Calculated mean nearest-neighbour distance, band gap and density: crystals that contain zinc

The mean nearest-neighbour distance, band gap and density in the following table are calculated values. They were obtained with SG4 in VASP for 10 crystals that contain zinc. The mean atomic mass in the table is not a result of the calculations. It follows directly from the chemical formula.

| crystal | structure | mean nearest-neighbour distance (Å) | mean atomic mass (u) | band gap (eV) | density (g/cm³) |
|---|---|---|---|---|---|
| ZnCu2GeSe4 | I-42m | 2.39 | 72.6 | 0.000 | 5.64 |
| ZrZnCu2Se4 | I-42m | 2.42 | 74.9 | 0.803 | 5.54 |
| Cu2ZnSnSe4 | I-42m | 2.42 | 78.4 | 0.000 | 5.75 |
| MgZnCd2Se4 | Amm2 | 2.52 | 78.8 | 1.014 | 5.00 |
| ZrZnAg2Se4 | I-42m | 2.50 | 86.0 | 0.925 | 5.61 |
| ZnTe | rock salt | 2.82 | 96.5 | 0.000 | 7.15 |
| ZnTe | P6_422 | 2.66 | 96.5 | 0.523 | 6.42 |
| ZnCdCu4Ge2Te8 | C2 | 2.56 | 99.9 | 0.000 | 6.09 |
| MgZnCd2Te4 | Amm2 | 2.71 | 103.1 | 1.016 | 5.29 |
| ZnHg3Te4 | P-43m | 2.71 | 147.2 | 0.000 | 7.46 |

If you compare the band gap and the density column, you will see that a larger band gap mostly goes with a lower density. One exception is ZnTe (P6_422), whose band gap of 0.523 eV is larger than the 0.000 eV of ZnCu2GeSe4, whilst its density, 6.42 g/cm³, is higher than 5.64 g/cm³.